Summary of computed substitution energy and change in volume per atom for point defects in crystals that contain nitrogen

We calculated the substitution energy and change in volume per atom of 9 point defects in crystals that contain nitrogen with PET-OMat-S as implemented in UPET 0.3.1, and the values are collected in the table.

\begin{tabular}{lrrrr}
\hline
crystal & crystal structure & defect & substitution energy (eV) & change in volume (\%) \\
\hline
Hf3N2 & R-3m & Nb-doped, cell of 35 atoms & 0.6 & -0.52 \\
SiGeSnN4 & Pm & Bi-doped, cell of 28 atoms & 4.0 & 2.73 \\
Sc5In2N7 & Immm & Sn-doped, cell of 28 atoms & 0.5 & -0.29 \\
SiGe5N8 & R-3m & Ga-doped, cell of 28 atoms & 0.4 & 0.91 \\
Hf4N3 & R3m & Ti-doped, cell of 28 atoms & 0.0 & -0.99 \\
In4PN3 & P-43m & Si-doped, cell of 32 atoms & 2.2 & 0.77 \\
ScAlN2 & Cm & Si-doped, cell of 36 atoms & 0.2 & -0.77 \\
Al7GaN8 & Cmmm & Cd-doped, cell of 32 atoms & 6.3 & 3.66 \\
Al2GaInN4 & P-42m & Sn-doped, +1\% biaxial strain in the (001) plane, cell of 32 atoms & 1.8 & 1.26 \\
\hline
\end{tabular}

A tendency was seen for the substitution energy to be higher in crystals with a larger change in volume per atom. The trend was broken by Ga-doped SiGe5N8 and Nb-doped Hf3N2: although the change in volume per atom was larger for Ga-doped SiGe5N8 (0.91 %) than for Nb-doped Hf3N2 (-0.52 %), the substitution energy of Ga-doped SiGe5N8 was lower, at 0.4 eV against 0.6 eV.